### Summary of calculated maximum zone-centre phonon frequency without LO shift, minimum direct gap and mean nearest-neighbour distance in crystals that contain hafnium

Here we summarize HSE06 calculations in the unnamed plane-wave code of the maximum zone-centre phonon frequency without LO shift, minimum direct gap and mean nearest-neighbour distance for 10 crystals that contain hafnium.

| crystal | structure | max. phonon at Γ, no LO shift (cm⁻¹) | minimum direct gap (eV) | mean nearest-neighbour distance (Å) |
|---|---|---|---|---|
| Hf4PdPt3Ge4 | P-43m | 216 | 1.19 | 2.648 |
| HfSe2 | Pca2_1 | 235 | 1.90 | 2.647 |
| HfS2 | Pca2_1 | 385 | 2.34 | 2.530 |
| HfZnCu2S4 | I-42m | 373 | 2.39 | 2.349 |
| HfZnN2 | P3m1 | 712 | 3.68 | 2.034 |
| HfTiO4 | I4_1md | 821 | 4.23 | 1.961 |
| MgHfN2 | P3m1 | 697 | 4.44 | 2.074 |
| BaSrHf2O6 | Imm2 | 821 | 5.55 | 2.193 |
| HfO2 | Pca2_1 | 745 | 6.35 | 2.062 |
| Hf2SiGeO8 | I-4m2 | 993 | 6.89 | 1.754 |

In this table, Hf2SiGeO8 has the highest maximum zone-centre phonon frequency without LO shift, at 993 cm⁻¹, and Hf4PdPt3Ge4 the lowest, at 216 cm⁻¹. Crystals with a larger minimum direct gap mostly have a higher maximum zone-centre phonon frequency without LO shift as well, though the trend is not strict. One exception is HfO2, with a minimum direct gap of 6.35 eV and a maximum zone-centre phonon frequency without LO shift of 745 cm⁻¹, compared with HfTiO4, with a minimum direct gap of 4.23 eV and a maximum zone-centre phonon frequency without LO shift of 821 cm⁻¹. Its minimum direct gap is larger, but its maximum zone-centre phonon frequency without LO shift is lower.